## Computed volume per atom, formation energy and band gap for crystals that contain yttrium

With WC in GPAW 26.7.0, the volume per atom, formation energy and band gap were calculated for 16 crystals that contain yttrium, and the table collects the results. The column of mean atomic mass is derived from the formula rather than calculated.

```
crystal,structure,volume per atom (Å³),mean atomic mass (u),formation energy (eV/atom),band gap (eV)
YTaO4,Cmmm,13.120,56,-3.198,2.688
LaYGa2O6,R32,11.540,46,-2.742,3.610
YSc2N3,P-3m1,12.161,37,-1.961,0.000
YSc2N3,Immm,12.218,37,-1.953,0.000
Y3InN4,Pmmm,13.883,55,-1.345,0.750
YAl2N3,P-3m1,10.300,31,-1.289,0.587
Y2AlInN4,Pmm2,12.473,47,-1.074,1.339
YAlGa2N4,P-42m,12.832,39,-0.861,1.402
YGa3Pt,I-4m2,17.987,99,-0.726,0.000
YGa2N3,Immm,11.252,45,-0.639,0.852
YB2,P6/mmm,11.822,37,-0.634,0.000
YGa2N3,P-3m1,11.088,45,-0.622,1.113
YIn2N3,P-3m1,13.088,60,-0.509,0.946
YHg,R-3m,26.940,145,-0.444,0.000
YPbBi2,P4/mmm,28.733,179,-0.407,0.000
YHg,rock salt,27.878,145,-0.343,0.000
```

A larger volume per atom mostly goes with a higher mean atomic mass. A counterexample is YSc2N3 (P-3m1), whose volume per atom of 12.161 Å³ is larger than the 11.088 Å³ of YGa2N3 (P-3m1), while its mean atomic mass, 37 u, is lower than the 45 u found for YGa2N3 (P-3m1). The 9 crystals that contain nitrogen have a mean volume per atom of 12.144 Å³, the others one of 19.717 Å³. Measured band gaps are usually larger than those obtained with WC. Whether every one of these crystals can be made is not settled by such calculations. Some exist only on paper.